## Results for crystals of space group I-42d: minimum optical phonon frequency and density

Listed below are the minimum optical phonon frequency and density of 12 crystals of space group I-42d, each of them calculated at the r2SCAN level with the unnamed plane-wave code.

```
crystal  min. optical phonon at Γ (cm⁻¹)  density (g/cm³)
AgBSe2                             27.17              6.0
MgGeSb2                            49.47              4.5
HfSe2                              50.86              5.6
CdGeP2                             64.75              4.6
ZnGeP2                            101.59              4.2
CaSiAs2                            50.78              3.7
SnSe2                              43.65              4.7
SiPbP2                             48.54              5.4
SiSnAs2                            48.15              5.1
AlAuTe2                            19.21              6.6
Hg2TeSe                            14.06              7.8
ZnGeAs2                            74.74              5.3
```

Within this set, ZnGeP2 has the highest minimum optical phonon frequency, at 101.59 cm⁻¹, whereas Hg2TeSe has the lowest minimum optical phonon frequency, at 14.06 cm⁻¹. In most cases, a crystal whose density is higher than that of another has the lower minimum optical phonon frequency of the two, though some pairs depart from this pattern. HfSe2 runs against this tendency: its density of 5.6 g/cm³ is higher than that of SnSe2 (4.7 g/cm³), yet its minimum optical phonon frequency, 50.86 cm⁻¹, is higher than the 43.65 cm⁻¹ found for SnSe2. Averaging the minimum optical phonon frequency separately gives 72.64 cm⁻¹ for the 4 crystals that contain germanium and 37.80 cm⁻¹ for the rest of the table.